### Table of ionisation energy, electron affinity and band gap for films that contain aluminium

Using CP2K at the LDA level, we calculated the ionisation energy, electron affinity and band gap of 11 films that contain aluminium. The results are tabulated below. These calculations start from structures that had already been relaxed with PBEsol.

| crystal | crystal structure | film | ionisation energy (eV) | electron affinity (eV) | band gap (eV) |
|---|---|---|---|---|---|
| Al6As5P(010) | Cm | 18.0 Å | 5.4 | 4.491 | 0.9 |
| Al2In2As3P(010) | Cm | 8.2 Å | 5.3 | 4.166 | 1.1 |
| Al2In2AsN3(010) | Cm | 3.5 Å | 5.5 | 3.656 | 1.9 |
| AlGaO3(0001) | R-3 | 13.3 Å | 7.0 | 3.323 | 3.7 |
| InAlN2(110) | I-42d | 10.0 Å | 5.6 | 4.622 | 1.0 |
| ScAlN2(11-20) | R-3m | 6.1 Å | 4.1 | 2.958 | 1.2 |
| AlGaAsN(11-20) | P3m1 | 5.3 Å | 5.1 | 4.325 | 0.8 |
| AlInCu2O4(10-10) | P-3m1 | 10.6 Å | 5.3 | 4.951 | 0.4 |
| AlGa2SbAs2(11-20) | P3m1 | 8.3 Å | 5.0 | 4.174 | 0.8 |
| AlInAsP(11-20) | R3m | 6.1 Å | 5.5 | 4.977 | 0.5 |
| Al4AsP3(11-20) | R3m | 5.9 Å | 5.6 | 5.322 | 0.3 |

There is a broad tendency for a larger band gap to go with a smaller electron affinity. For InAlN2(110) and AlGa2SbAs2(11-20) the pattern is reversed: InAlN2(110) has the larger band gap (1.0 eV vs 0.8 eV) but the larger electron affinity (4.622 eV vs 4.174 eV).